For this report, 9 crystals of space group Pm were studied. Their effective electron mass and density, as calculated with PBE+D3(BJ) in VASP 6.6.1, are shown in the table. The mean atomic mass is included for comparison. It is found from the formula rather than from the calculations.

```
crystal	electron mass (mₑ)	density (g/cm³)	mean atomic mass (u)
ScBiSb2Te6	0.285	6.670	126.3
Bi2Sb2TeSe2S3	0.205	6.484	104.3
Sb2TeSeS	0.212	5.867	96.4
Bi4S4BrCl3	0.480	6.198	95.9
Sb8Te5S7	0.280	5.623	91.8
W3MoTe2S6	0.601	7.861	91.3
Sb4S4I3Br	0.344	5.282	89.7
Sb8TeSe4S7	0.316	5.413	82.1
W2Mo2Se3S5	0.633	7.216	79.7
```

In most cases, a crystal with a higher mean atomic mass has a smaller effective electron mass. An exception is ScBiSb2Te6: its mean atomic mass is higher than that of Sb2TeSeS (126.3 u against 96.4 u), yet its effective electron mass is larger (0.285 mₑ against 0.212 mₑ).

Looking at the effective electron mass, the two ends of the range are W2Mo2Se3S5 with 0.633 mₑ and Bi2Sb2TeSe2S3 with 0.205 mₑ. A mean effective electron mass of 0.274 mₑ is found for the 6 crystals that contain antimony, while the other crystals have a mean of 0.571 mₑ. With 96.4 u and 95.9 u, Sb2TeSeS and Bi4S4BrCl3 are very close in mean atomic mass. Their effective electron mass, however, is 0.212 mₑ for Sb2TeSeS and 0.480 mₑ for Bi4S4BrCl3.